# Results for crystals that contain magnesium: minimum direct gaps

The values in this table come from TASK calculations in GPAW 26.7.0 and cover the minimum direct gaps of 16 crystals that contain magnesium. A relaxation with HSE06 precedes these calculations and supplies the crystal structures. The formula alone fixes the mean atomic mass, so this column is not a calculated result.

```
crystal	structure	minimum direct gap (eV)	mean atomic mass (u)
MgZnPbSe3	P3m1	2.53	88.97
Mg4TeSe3	Pm-3m	3.39	57.72
Mg5TeSe4	I4/m	3.85	56.50
MgCu2GeSe2S2	C2	1.36	55.76
MgZn2CdS4	I-42m	3.75	49.46
MgCuAgSiS4	I-4	2.91	44.01
KMg4As2P	P4/mmm	2.31	39.64
MgSnO3	cubic perovskite	4.77	38.20
MgBe3Ge4P8	C2	1.87	36.85
Mg2GeSnO6	C2/m	4.30	33.59
MgS	zinc blende	5.98	28.18
MgS	wurtzite	6.02	28.18
MgS	rock salt	6.46	28.18
MgS	NiAs type	6.26	28.18
Mg2GeO4	I-42d	5.68	26.46
Mg2SiGeO6	C2/m	5.72	24.53
```

The table shows a tendency for the minimum direct gap to decrease as the mean atomic mass increases. Mg5TeSe4 departs from this tendency: its mean atomic mass is higher than that of MgBe3Ge4P8 (56.50 u against 36.85 u), yet its minimum direct gap is larger (3.85 eV against 1.87 eV). Likewise, MgS (rock salt) reaches a higher mean atomic mass than Mg2SiGeO6, 28.18 u compared with 24.53 u, while its minimum direct gap is larger, with 6.46 eV for MgS (rock salt) and 5.72 eV for Mg2SiGeO6. MgCu2GeSe2S2 marks the lower end of the minimum direct gap values with 1.36 eV, and MgS (rock salt) the upper end with 6.46 eV.